Crystals of the CsCl type: calculated transverse speed of sound and density

The following values of transverse speed of sound and density were obtained from optB88-vdW calculations in CP2K for 15 crystals of the CsCl type.

```
crystal  transverse speed of sound (km/s)  density (g/cm³)
YZn                                  2.40              5.6
ScAg                                 2.24              6.3
YCd                                  2.05              6.4
YAg                                  2.07              6.8
ZrZn                                 2.37              6.9
LaAg                                 1.39              7.2
AlRu                                 3.62              7.8
RuSi                                 3.31              8.3
TiRu                                 3.54              8.5
InNi                                 1.99              9.1
ScPt                                 1.97             11.2
HfZn                                 2.01             11.2
TaNb                                 1.83             12.6
HfRu                                 2.66             13.7
WMo                                  3.02             14.6
```

The density and the transverse speed of sound show no clear relation in this table. The series ScAg 2.24 km/s, YAg 2.07 km/s, LaAg 1.39 km/s exchanges one element for the next heavier member of its group. At each step, the transverse speed of sound becomes smaller.